The data set covers 10 crystals that contain tin. For each crystal it gives density, volume per atom, effective electron mass and effective hole mass, calculated with PBE using VASP 6.6.1.

| crystal | density (g/cm³) | volume per atom (Å³) | electron mass (mₑ) | hole mass (mₑ) |
|---|---|---|---|---|
| SrSnB2O6 (R-3) | 4.36 | 12.35 | 0.7 | 2.8 |
| HfSiGe2Sn4O16 (Fmmm) | 6.63 | 11.31 | 0.2 | 1.9 |
| Mg4SnTeSe4 (R3m) | 4.69 | 23.35 | 0.3 | 0.6 |
| SnC3O8 (P3m1) | 2.19 | 17.86 | 1.0 | 1.6 |
| Hf3SnO8 (C2/m) | 8.53 | 12.69 | 0.5 | 1.9 |
| Mg2TiSnO6 (P4/mmm) | 4.22 | 12.23 | 0.3 | 1.4 |
| Cs2SnICl5 (I4mm) | 3.42 | 37.20 | 0.6 | 1.3 |
| Mg2HfSnO6 (P4/mmm) | 5.53 | 13.27 | 0.2 | 1.6 |
| Sr2TiSnO6 (P4/m) | 5.59 | 13.01 | 0.4 | 1.1 |
| Ge2SnS3 (Cm) | 4.23 | 23.58 | 0.6 | 0.5 |

The effective hole mass ranges from 0.5 mₑ for Ge2SnS3 to 2.8 mₑ for SrSnB2O6. A larger effective hole mass tends to go with a smaller volume per atom. SnC3O8 and Sr2TiSnO6 run against this tendency. The effective hole mass of SnC3O8 is larger, at 1.6 mₑ against 1.1 mₑ. Yet its volume per atom is larger, at 17.86 Å³ against 13.01 Å³. For the 7 crystals that contain oxygen, the effective hole mass averages 1.8 mₑ. For all others it averages 0.8 mₑ.